The table below lists the band gap, volume per atom and net spin moment per atom of 10 crystals that contain chlorine, as calculated with rev-vdW-DF2 in VASP. The mean atomic mass given in the table is not a result of the calculations but follows directly from the formula.

| crystal | mean atomic mass (u) | band gap (eV) | volume per atom (Å³) | net moment per atom (μB) |
|---|---|---|---|---|
| MnCdCl4 (P2/m) | 51.5 | 1.78 | 23.8 | 0.8 |
| NiCl2 (CdI2 type) | 43.2 | 0.81 | 19.4 | 0.7 |
| MnNi2Cl6 (C2/m) | 42.8 | 0.43 | 20.4 | 1.0 |
| BaMnAsCl (Cm) | 75.7 | 0.40 | 28.9 | 0.0 |
| CrSbCl (P3m1) | 69.7 | 0.00 | 23.1 | 1.2 |
| AlFeCl2O2 (Pmm2) | 31.0 | 0.00 | 15.4 | 0.7 |
| Sr2FeClO3 (P4/nmm) | 44.9 | 0.00 | 15.6 | 0.6 |
| Mn2BiCl (P4mm) | 88.6 | 0.00 | 23.1 | 0.0 |
| Fe2PCl (P4mm) | 44.5 | 0.00 | 16.7 | 1.1 |
| VCoN2Cl2 (P-6m2) | 34.8 | 0.00 | 15.2 | 0.6 |

The mean atomic mass and the volume per atom rise together in most cases, though not in every pair of crystals. Sr2FeClO3 departs from this trend. Its mean atomic mass is higher than that of MnNi2Cl6 (44.9 u against 42.8 u), yet its volume per atom is smaller (15.6 Å³ against 20.4 Å³).